Table of band gap, volume per atom and effective hole mass for crystals that contain zinc

For 10 crystals that contain zinc, band gap, volume per atom and effective hole mass were calculated with r2SCAN using VASP 6.6.1. The results are listed below.

```
crystal         structure  band gap (eV)  volume per atom (Å³)  hole mass (mₑ)
Mg3ZnSi2O8           R-3m            4.6                 9.417            1.40
ZnCd5W2N8              P1            1.6                14.856            1.29
CaZnCd2O4           P-42m            1.2                15.428            2.31
Zn3BeS4               R3m            3.2                18.301            0.46
LaZnPO               R-3m            1.5                18.451            0.42
Zn2Cd2Se3S             Pm            1.4                24.890            0.35
Zn3HgTe4             P3m1            0.8                30.241            0.22
Mg4ZnCdTe6             Cm            2.3                33.111            0.52
MgZnCdHgTe4          Aem2            1.1                33.131            0.23
ZnCd6Hg3Te8Se2         C2            0.5                33.283            0.13
```

Effective hole mass generally follows band gap: crystals whose band gap is larger mostly have a larger effective hole mass. An exception: Zn3BeS4 has a band gap of 3.2 eV against 1.2 eV for CaZnCd2O4, so the larger value, but an effective hole mass of 0.46 mₑ against 2.31 mₑ, which is smaller. Averaged over the 3 crystals that contain mercury, band gap is 0.8 eV. Over the other crystals it is 2.3 eV. At the top of the band gap range is Mg3ZnSi2O8 with 4.6 eV. At the bottom is ZnCd6Hg3Te8Se2 with 0.5 eV.